## Crystals that contain arsenic and their calculated density, volume per atom and minimum direct gap

For 9 crystals that contain arsenic we calculated the density, volume per atom and minimum direct gap with r2SCAN-L in VASP, and the table collects the results. We didn't compute the mean atomic mass. It is set by the formula of each crystal.

| crystal | structure | density (g/cm³) | volume per atom (Å³) | mean atomic mass (u) | minimum direct gap (eV) |
|---|---|---|---|---|---|
| AsNO | I2_12_12_1 | 3.904 | 14.877 | 34.98 | 3.1 |
| Al2GaAs3 | P3m1 | 4.216 | 22.874 | 58.08 | 1.4 |
| Al2InAs3 | P3m1 | 4.411 | 24.691 | 65.59 | 1.1 |
| Cu3As | ReO3 type | 4.646 | 23.727 | 66.39 | 0.9 |
| B5As4P | R3m | 4.782 | 13.358 | 38.47 | 2.5 |
| AlGa2InAs4 | P-42m | 4.964 | 24.292 | 72.62 | 0.7 |
| ZnSnAsP | R3m | 5.000 | 24.078 | 72.50 | 0.2 |
| B5SbAs4 | R3m | 5.385 | 14.663 | 47.55 | 1.7 |
| B2SbAs | Cm | 5.691 | 15.925 | 54.58 | 0.7 |

If you scan the minimum direct gap column, the top value belongs to AsNO with 3.1 eV and the bottom value to ZnSnAsP with 0.2 eV. In general, a larger minimum direct gap comes with a lower mean atomic mass in this table, with some exceptions. Al2InAs3 and B2SbAs go against the trend. Al2InAs3 has the larger minimum direct gap of the two (1.1 eV versus 0.7 eV), but its mean atomic mass of 65.59 u is higher than the 54.58 u we get for B2SbAs.